## Computed effective electron mass, mean nearest-neighbour distance and effective hole mass for a set of crystals of four elements

The effective electron mass, mean nearest-neighbour distance and effective hole mass given here for 8 crystals of four elements were obtained by calculation, with PBEsol as the method and VASP as the code. The mean atomic mass is not a calculated result. It follows directly from the chemical formula.

| crystal | structure | electron mass (mₑ) | mean atomic mass (u) | mean nearest-neighbour distance (Å) | hole mass (mₑ) |
|---|---|---|---|---|---|
| Sc5GaIn2N8 | Cm | 0.4 | 40 | 2.21 | 0.8 |
| Al3B3P2N4 | Cm | 0.7 | 19 | 1.68 | 1.0 |
| BaLi2GeSe4 | I-42m | 0.4 | 67 | 2.54 | 0.7 |
| LaLu2AlO6 | R3 | 0.5 | 61 | 2.05 | 2.5 |
| Sr2ZrGeO6 | Amm2 | 0.3 | 44 | 2.05 | 1.4 |
| MgGeAsN | P3m1 | 0.3 | 46 | 2.05 | 0.2 |
| HfTiSi2O8 | Pmmm | 0.8 | 34 | 1.85 | 2.0 |
| HfSi2SnO8 | Pm | 0.5 | 40 | 1.86 | 1.7 |

- In general, a larger mean nearest-neighbour distance goes along with a higher mean atomic mass in these crystals, with some exceptions.
- Not every pair fits the tendency. The mean nearest-neighbour distance of Sc5GaIn2N8 (2.21 Å) is larger than that of LaLu2AlO6 (2.05 Å), but the mean atomic mass of Sc5GaIn2N8, 40 u, is lower than the 61 u found for LaLu2AlO6.
- Looking at the mean nearest-neighbour distance column, BaLi2GeSe4 stands at the top with 2.54 Å, whereas Al3B3P2N4, at 1.68 Å, has the smallest mean nearest-neighbour distance of the table.

These calculations leave open whether all the crystals can be made, since some of them have so far existed only on paper.